**Band gap and electron affinity of films that contain indium**

The following table gives calculated values of band gap and electron affinity for 8 films that contain indium. All values were obtained with r2SCAN+rVV10 in the unnamed code. Prior to these calculations, all structures were relaxed with PBEsol.

| crystal | crystal structure | film | band gap (eV) | electron affinity (eV) |
|---|---|---|---|---|
| GaIn3AsN3(11-20) | P3m1 | 5.4 Å | 0.24 | 4.701 |
| AlIn2Cu3O6(100) | C2/m | 10.1 Å | 0.57 | 4.421 |
| AlInCu2O4(10-10) | P-3m1 | 8.0 Å | 0.64 | 4.245 |
| AlIn4As2P3(11-20) | R3m | 8.3 Å | 1.53 | 3.926 |
| In3AsPN(11-20) | P3m1 | 4.0 Å | 1.87 | 3.751 |
| AlGaInSb2P(110) | C222_1 | 17.2 Å | 0.95 | 3.734 |
| AlInAsP(11-20) | R3m | 4.1 Å | 2.18 | 3.622 |
| La2ScInO6(010) | P2_1/c | 5.9 Å | 3.19 | 2.396 |

- The band gap and the electron affinity move in opposite directions in most cases, though not in every pair of crystals.
- AlIn4As2P3(11-20) departs from this trend. Its band gap is larger than that of AlGaInSb2P(110) (1.53 eV against 0.95 eV), yet its electron affinity is larger (3.926 eV against 3.734 eV).
- At the extremes of the table are GaIn3AsN3(11-20), whose electron affinity of 4.701 eV is the largest electron affinity listed, and La2ScInO6(010), whose electron affinity of 2.396 eV is the smallest electron affinity.